Computed formation energy, elastic constant C12 and elastic constant C11 for crystals of space group I4/mmm

The table lists the calculated formation energy, elastic constant C12 and elastic constant C11 of 10 crystals of space group I4/mmm. All values were obtained with MACE-MPA-0 in MACE.

```
crystal   formation energy (eV/atom)  C12 (GPa)  C11 (GPa)
Hg4Pd5                       -0.1219      71.16     126.37
Y2Ga5In                      -0.5075      26.49     114.38
Ta2MoSi6                     -0.4454     157.49     327.73
Ti3Ru2                       -0.6349      93.57     370.90
Ca4ZnO5                      -2.7321      53.91     204.59
Nb2Se5                       -0.2797      49.22      53.56
Zr2WC3                       -0.5369     215.16     571.75
Hf2MoSi6                     -0.4055     120.44     249.80
Mg3H2Cl4                     -1.2558      19.87      47.81
NaYBi                        -0.5627      32.22      67.62
```

The elastic constant C11 is highest for Zr2WC3 (571.75 GPa) and lowest for Mg3H2Cl4 (47.81 GPa). Where the elastic constant C12 is higher, the elastic constant C11 is mostly higher too. An exception to this trend is Nb2Se5: its elastic constant C12 is higher than that of Y2Ga5In (49.22 GPa vs 26.49 GPa), yet its elastic constant C11 is lower (53.56 GPa vs 114.38 GPa).